Calculated band gaps for crystals that contain rubidium

We now look at 11 crystals that contain rubidium. Their band gaps, as given below, come from HSE06@PBE calculations carried out in GPAW. The crystal structures used here had been relaxed beforehand with PBEsol. The mean atomic mass is not a calculated result. It follows directly from the chemical formula.

```
crystal	mean atomic mass (u)	band gap (eV)
RbK3H4 (Pm-3m)	25.8	4.14
CsRbH2 (R-3m)	55.1	3.38
RbH (rock salt)	43.2	3.82
CsRb3H4 (Pm-3m)	49.2	3.37
Rb5AgTe3 (P-62m)	102.0	1.77
CsRbAu2O4 (Amm2)	84.5	3.30
RbLiSe (P4/nmm)	57.1	3.38
RbAgBr2 (P4/mmm)	88.3	2.36
Rb2PdF6 (Fm-3m)	43.5	4.49
Rb3TaO8 (I-42m)	47.1	5.58
Cs5RbO6 (Imm2)	70.5	3.41
```

There is a general tendency for the band gap to be smaller in crystals whose mean atomic mass is higher. Not every pair follows this. Although Cs5RbO6 has a higher mean atomic mass than CsRb3H4 (70.5 u against 49.2 u), its band gap is larger (3.41 eV against 3.37 eV). The largest band gap in the table belongs to Rb3TaO8 (5.58 eV). The smallest band gap belongs to Rb5AgTe3 (1.77 eV).